### Calculated Poisson's ratio, mean nearest-neighbour distance and longitudinal speed of sound of crystals that contain aluminium

Calculations with MACE-MPA-0 in MACE gave the Poisson's ratio, mean nearest-neighbour distance and longitudinal speed of sound of 8 crystals that contain aluminium. The table below shows the results.

```
crystal            Poisson's ratio  mean nearest-neighbour distance (Å)  longitudinal speed of sound (km/s)
Al2BN3 (P3m1)                0.308                                1.723                               10.30
Al3CoRhRu (Amm2)             0.244                                2.535                                6.95
ScVAl2 (Pmmm)                0.286                                2.721                                6.77
AlRu (NiAs type)             0.321                                2.556                                5.94
NbAlO4 (I4_1/a)              0.394                                1.837                                6.80
AlIn2As3 (I-4m2)             0.320                                2.586                                4.32
Al2Ga2SnO8 (C2/m)            0.297                                1.859                                7.15
LiAl3 (I4/mmm)               0.310                                2.838                                6.54
```

Most crystals with a higher longitudinal speed of sound show a smaller mean nearest-neighbour distance. The tendency does not hold for ScVAl2 and AlRu. The longitudinal speed of sound of ScVAl2 is higher: 6.77 km/s against 5.94 km/s. But its mean nearest-neighbour distance is larger: 2.721 Å against 2.556 Å. An additional exception involves LiAl3 and AlIn2As3. LiAl3 has a higher longitudinal speed of sound, with 6.54 km/s against 4.32 km/s for AlIn2As3. Its mean nearest-neighbour distance of 2.838 Å is nevertheless larger than the 2.586 Å of AlIn2As3. Of the crystals in the table, LiAl3 has the largest mean nearest-neighbour distance, at 2.838 Å. Al2BN3 has the smallest, at 1.723 Å.